The density and formation energy of crystals that contain hydrogen

For 12 crystals that contain hydrogen, the following table gives the density and formation energy as calculated with r2SCAN+D3(BJ)-ATM in the unnamed plane-wave code.

```
crystal,density (g/cm³),formation energy (eV/atom)
CuH12C4N20F2 (P4nc),2.09,-0.1291
H3C4S (P2_1/c),1.49,0.0028
H16Se2C11 (P-1),1.85,-0.0783
Ca2AsH3O6 (P-62m),3.28,-1.7963
H4C9SN2 (C2/m),1.68,0.0764
Ca2H3NO6 (P-62m),2.80,-1.7242
Te2H16C11 (P-1),2.22,-0.0405
TeH3C4 (P2_1/c),2.74,0.1711
NaLi3H4 (Pm-3m),1.05,-0.3974
H3C4O (P2_1/c),1.39,-0.1694
H2C6S2I2O (P-1),3.06,0.0210
TeH2C6S2I2 (P-1),3.31,0.2322
```

No crystal here goes above the formation energy of TeH2C6S2I2, which is 0.2322 eV/atom, or below that of Ca2AsH3O6, which is -1.7963 eV/atom. In this table, the density and the formation energy show no clear relation to each other. Taking the 9 crystals that contain carbon on their own, their formation energy averages 0.0096 eV/atom. For the remaining crystals the mean is -1.3060 eV/atom. Ca2AsH3O6 and TeH2C6S2I2 are almost twins in density (3.28 g/cm³ and 3.31 g/cm³) but not in formation energy, where they reach -1.7963 eV/atom and 0.2322 eV/atom.